Scope: 9 crystals with the Heusler structure. Quantities: Poisson's ratio, shear modulus and lattice parameter a. Method: PBEsol, run in VASP 6.6.1.

| crystal | Poisson's ratio | shear modulus (GPa) | a (Å) |
|---|---|---|---|
| TmInAg2 | 0.386 | 19.6 | 6.8900 |
| YAlAg2 | 0.398 | 20.8 | 6.7365 |
| LiAg2Sn | 0.371 | 21.2 | 6.5480 |
| TiTaNb2 | 0.423 | 27.3 | 6.5081 |
| LiCdAg2 | 0.424 | 11.9 | 6.4680 |
| MgAlAg2 | 0.333 | 35.3 | 6.4231 |
| RuWMo2 | 0.353 | 97.3 | 6.2215 |
| Li2TiAl | 0.185 | 49.5 | 6.1407 |
| AlFe2W | 0.368 | 75.5 | 5.7940 |

TmInAg2 has the largest lattice parameter a in the table, 6.8900 Å, and AlFe2W the smallest, 5.7940 Å. Sorting by shear modulus shows a tendency: a higher shear modulus is usually paired with a smaller lattice parameter a. YAlAg2 departs from the tendency relative to LiCdAg2: a higher shear modulus (20.8 GPa against 11.9 GPa) with a larger lattice parameter a (6.7365 Å against 6.4680 Å). Averaged over the 5 crystals that contain silver, the lattice parameter a is 6.6131 Å. Over the remaining crystals it is 6.1661 Å.